Listed below are the surface energy, ionisation energy and band gap of 11 films with (11-20) faces that contain carbon, as calculated with PBEsol using the unnamed plane-wave code.

```
crystal            crystal structure   film  surface energy (J/m²)  ionisation energy (eV)  band gap (eV)
Si9C(11-20)                      R3m  3.7 Å                   0.93                    5.19           0.63
In2CS(11-20)                    P3m1  3.8 Å                   0.70                    5.17           1.10
Si3Ge2SnC2(11-20)               P3m1  3.6 Å                   0.75                    5.00           0.94
GeSn5C4(11-20)                   R3m  3.7 Å                   0.95                    4.97           0.73
Si3Ge4C(11-20)                   R3m  3.7 Å                   0.63                    4.92           0.60
SiGe2C(11-20)                   P3m1  3.5 Å                   0.49                    4.83           0.42
GeSnPb3C3(11-20)                P3m1  7.9 Å                   0.83                    4.77           0.37
TaSi3C4(11-20)                  P3m1  6.3 Å                   2.28                    4.60           0.49
Ge2Sn3C(11-20)                  P3m1  4.1 Å                   0.51                    4.55           0.41
GePb2C(11-20)                    R3m  4.0 Å                   0.47                    4.47           0.48
Al2TeC(11-20)                    R3m  9.1 Å                   0.53                    4.45           0.43
```

The band gap is largest for In2CS(11-20) (1.10 eV) and smallest for GeSnPb3C3(11-20) (0.37 eV). In general, a higher ionisation energy is accompanied by a larger band gap. This trend is not followed by GeSnPb3C3(11-20) and GePb2C(11-20). For GeSnPb3C3(11-20), the ionisation energy is 4.77 eV and the band gap is 0.37 eV, while for GePb2C(11-20) they are 4.47 eV and 0.48 eV. Thus the ionisation energy of GeSnPb3C3(11-20) is higher, but its band gap is smaller. For Si9C(11-20) and In2CS(11-20), nearly identical ionisation energies (5.19 eV vs 5.17 eV) are accompanied by distinctly different band gaps (0.63 eV vs 1.10 eV).